### Films with (11-20) faces and their ionisation energy and minimum direct gap

Each row of the table is one of 11 films with (11-20) faces. The columns give the ionisation energy and minimum direct gap from LDA calculations. CP2K was used for all of them. The atomic positions and cells had already been relaxed with PBEsol.

| crystal | crystal structure | film | ionisation energy (eV) | minimum direct gap (eV) |
|---|---|---|---|---|
| Al3In2Sb5(11-20) | R3m | 8.9 Å | 4.9 | 1.1 |
| ScGaN2(11-20) | R-3m | 6.2 Å | 4.4 | 1.1 |
| MgZnSe2(11-20) | R3m | 8.2 Å | 6.0 | 2.2 |
| PbSbAsO6(11-20) | P312 | 7.7 Å | 7.5 | 2.4 |
| Ca2SbCl(11-20) | P3m1 | 6.9 Å | 4.0 | 0.9 |
| AlIn4Sb2P3(11-20) | R3m | 8.6 Å | 5.1 | 1.0 |
| Zn4CdSe5(11-20) | R3m | 6.1 Å | 5.7 | 1.8 |
| AlGa2InSb4(11-20) | P3m1 | 11.0 Å | 4.9 | 1.0 |
| Al2PN(11-20) | P3m1 | 6.9 Å | 5.4 | 1.5 |
| Al2InAsP2(11-20) | P3m1 | 8.0 Å | 5.6 | 1.5 |
| InAgS2(11-20) | P3m1 | 6.1 Å | 5.6 | 1.1 |

PbSbAsO6(11-20) has the highest ionisation energy here, 7.5 eV. Ca2SbCl(11-20) has the lowest, 4.0 eV. A higher ionisation energy usually means a larger minimum direct gap in this table. The link is a tendency, not an exact one. AlIn4Sb2P3(11-20) and ScGaN2(11-20) do not fit the tendency. AlIn4Sb2P3(11-20) has a higher ionisation energy (5.1 eV, against 4.4 eV for ScGaN2(11-20)). Its minimum direct gap is smaller all the same (1.0 eV, against 1.1 eV). Zn4CdSe5(11-20) and InAgS2(11-20) are a useful pair. They share nearly the same ionisation energy (5.7 eV and 5.6 eV). Yet their minimum direct gap is clearly different (1.8 eV and 1.1 eV).